## Young's modulus, minimum optical phonon frequency, elastic constant C11 and transverse speed of sound for crystals of space group I-4m2

LAMMPS calculations with Stillinger-Weber gave the Young's modulus, minimum optical phonon frequency, elastic constant C11 and transverse speed of sound of the 8 crystals of space group I-4m2 tabulated below.

```
crystal     Young's modulus (GPa)  min. optical phonon at Γ (cm⁻¹)  C11 (GPa)  transverse speed of sound (km/s)
Zn3Se2S                     84.91                               95     115.31                               2.6
Zn2HgSe2S                   72.06                               74      99.03                               2.1
ZnCd2Te2Se                  58.69                               64      82.44                               2.0
ZnHg2S3                     59.30                               57     118.30                               1.8
ZnHg2Se3                    55.49                               53      91.18                               1.7
ZnHg2Te3                    42.62                               44      72.33                               1.5
ZnHg4S5                     59.45                               35     112.24                               1.7
CdHg4Te5                    41.31                               31      65.03                               1.4
```

The transverse speed of sound mostly follows the minimum optical phonon frequency, being higher in crystals whose minimum optical phonon frequency is higher. Against this, ZnHg2Te3 has a higher minimum optical phonon frequency than ZnHg4S5 (44 cm⁻¹ against 35 cm⁻¹) but a lower transverse speed of sound (1.5 km/s against 1.7 km/s). The highest minimum optical phonon frequency belongs to Zn3Se2S (95 cm⁻¹), the lowest minimum optical phonon frequency to CdHg4Te5 (31 cm⁻¹). The 4 crystals that contain selenium have a mean minimum optical phonon frequency of 72 cm⁻¹, the others one of 42 cm⁻¹. The minimum optical phonon frequency falls at every step down the group: ZnHg2S3 57 cm⁻¹, ZnHg2Se3 53 cm⁻¹, ZnHg2Te3 44 cm⁻¹.